# Computed density and lattice parameter a of crystals of space group I4/mcm that contain rhodium

Below are density and lattice parameter a of 8 crystals of space group I4/mcm that contain rhodium. They come from PBEsol calculations run in VASP.

| crystal | density (g/cm³) | a (Å) |
|---|---|---|
| Hf2Rh | 13.5 | 6.3702 |
| Ta2Rh | 15.4 | 6.2490 |
| CuRh2 | 11.3 | 5.9471 |
| In2Rh | 9.4 | 6.3710 |
| Al5Rh | 4.0 | 6.3469 |
| Co2Rh | 9.6 | 5.6000 |
| Zr2Rh | 8.2 | 6.4529 |
| RhPb2 | 13.2 | 6.6755 |

The lattice parameter a ranges from 5.6000 Å for Co2Rh to 6.6755 Å for RhPb2. Between the density and the lattice parameter a, this table shows no clear connection.